**Crystals of the Cu3Au type that contain nickel: maximum instantaneous d-shell moment and maximum lasting d-shell moment**

We consider 10 crystals of the Cu3Au type that contain nickel. Their maximum instantaneous d-shell moment and maximum lasting d-shell moment, given in the table, are results of PBEsol+DMFT calculations carried out in w2dynamics. The structures on which these results rest had been relaxed with r2SCAN beforehand. The DMFT results are for the paramagnetic state at 600 K.

| crystal | max. instantaneous moment of a d shell (μB) | max. lasting moment of a d shell (μB) |
|---|---|---|
| MnNi3 | 3.63 | 3.448 |
| FeNi3 | 2.77 | 2.565 |
| CoNi3 | 1.80 | 1.424 |
| Ni3Ru | 1.59 | 0.459 |
| Ni3Pt | 1.06 | 0.327 |
| Ni3Pb | 0.98 | 0.102 |
| Ni3Sn | 0.99 | 0.092 |
| Ni3Ge | 1.00 | 0.082 |
| TiNi3 | 1.61 | 0.074 |
| Ni3Si | 1.00 | 0.066 |

A larger maximum lasting d-shell moment is generally accompanied by a larger maximum instantaneous d-shell moment in this table. One exception is Ni3Pb. Its maximum lasting d-shell moment of 0.102 μB exceeds the 0.074 μB of TiNi3, while its maximum instantaneous d-shell moment, at 0.98 μB, is smaller than that of TiNi3, at 1.61 μB. Among these crystals, MnNi3 has the largest maximum instantaneous d-shell moment and Ni3Pb the smallest.